### Computed elastic constant C11, elastic constant C33 and lattice parameter a for crystals of space group P4mm that contain gold

Using EAM as implemented in LAMMPS, we computed the elastic constant C11, elastic constant C33 and lattice parameter a of 7 crystals of space group P4mm that contain gold. The table below summarizes these values.

```
crystal    C11 (GPa)  C33 (GPa)   a (Å)
Ag3Au2Pd3     173.62        165  3.9909
Cu3Ag3Au2     156.82        140  3.9846
Ni3Au5        193.38        153  2.8567
Au5Pd3        231.31        200  2.8410
Ag2Au3Pt      213.28        149  2.8340
Co3Au5        235.32        183  2.8338
Au5Pt3        266.60        186  2.8111
```

- The largest lattice parameter a in the table belongs to Ag3Au2Pd3 (3.9909 Å), and the smallest belongs to Au5Pt3 (2.8111 Å).
- Crystals with a larger lattice parameter a tend to have a lower elastic constant C11.
- Compare Ag3Au2Pd3 with Cu3Ag3Au2. The lattice parameter a is larger for Ag3Au2Pd3 (3.9909 Å against 3.9846 Å), but the elastic constant C11 of Ag3Au2Pd3 is higher (173.62 GPa against 156.82 GPa).
- With an almost equal lattice parameter a, 2.8340 Å for Ag2Au3Pt and 2.8111 Å for Au5Pt3, the two crystals still differ clearly in their elastic constant C11: 213.28 GPa against 266.60 GPa.
- Of the entries, 3 crystals contain silver, and their mean lattice parameter a is 3.6032 Å, whereas the remaining crystals average 2.8357 Å.